Here you will find 12 films that contain iron together with their maximum atomic spin moment and work function. Every value comes from a revPBE calculation run in SIESTA. The structures used here were relaxed beforehand with PBE.

| crystal | crystal structure | film | max. spin moment of an atom (μB) | work function (eV) |
|---|---|---|---|---|
| Fe5Ni9Pt6(111) | – | 10 Å, Pt at the surface | 3.1 | 5.129 |
| Fe5Ni9Pd6(111) | – | 10 Å, Pd at the surface | 3.1 | 4.862 |
| Fe7Os2C3(100) | – | 8 Å, Os at the surface | 2.8 | 4.726 |
| Fe3Sb4As2(010) | – | 10 Å, As at the surface | 2.1 | 4.637 |
| FeSb2(010) | – | 10 Å, Sb at the surface | 2.2 | 4.496 |
| FeCo(010) | Cmme | 4.0 Å | 2.8 | 4.482 |
| Fe2CoNi(110) | P4/mmm | 6.2 Å | 3.1 | 4.463 |
| Fe3Sb4P2(010) | – | 10 Å, P at the surface | 1.1 | 4.455 |
| CrFeCoSi(110) | F-43m | 4.0 Å | 2.7 | 4.356 |
| FePd(11-20) | R-3m | 9.5 Å | 3.2 | 3.980 |
| Fe3Sn2Sb4(010) | – | 10 Å, Sn at the surface | 2.2 | 3.836 |
| Fe4Ni(001) | I4/mmm | 21.3 Å | 3.0 | 3.220 |

For these crystals, maximum atomic spin moment and work function vary largely independently of each other.